## Worked example: minimum optical phonon frequency and density for crystals that contain tungsten

Below are 11 crystals that contain tungsten. Their minimum optical phonon frequency and density were computed at the SevenNet-l3i5 level with SevenNet 0.13.0. The mean atomic masses require no calculation. They are taken from the formulas.

| crystal | mean atomic mass (u) | min. optical phonon at Γ (cm⁻¹) | density (g/cm³) |
|---|---|---|---|
| PtW2 (fluorite) | 187.59 | 74.6 | 16.691 |
| RuW7 (Im-3m) | 173.49 | 102.4 | 17.926 |
| CoPtW2 (Pmm2) | 155.42 | 28.1 | 17.707 |
| Hf3Ti2W3C4 (P3m1) | 102.56 | −54.0 | 11.927 |
| Hf2Ta3WC6 (C2) | 96.31 | 81.6 | 13.849 |
| W2MoSi6 (C222) | 70.24 | 92.2 | 8.568 |
| WSiC2 (P3m1) | 58.99 | 41.9 | 8.524 |
| Ti2WMoC4 (C2/m) | 52.95 | 93.6 | 8.532 |
| Zn6WO8 (Fm-3m) | 46.94 | 25.6 | 7.031 |
| TiWO5 (Amm2) | 44.53 | −382.6 | 5.510 |
| Al5GaWO12 (P1) | 30.55 | 153.8 | 5.317 |

Plotting the density against the minimum optical phonon frequency would give a scattered picture. In this table the two show no clear connection. We now average the minimum optical phonon frequency over two groups. For the 3 crystals that contain titanium, the mean is −114.3 cm⁻¹. For all others it is 75.0 cm⁻¹. Look at the signs of the phonon frequencies in the table. A negative value marks an imaginary frequency. Such a frequency tells us that this form of the structure is not stable.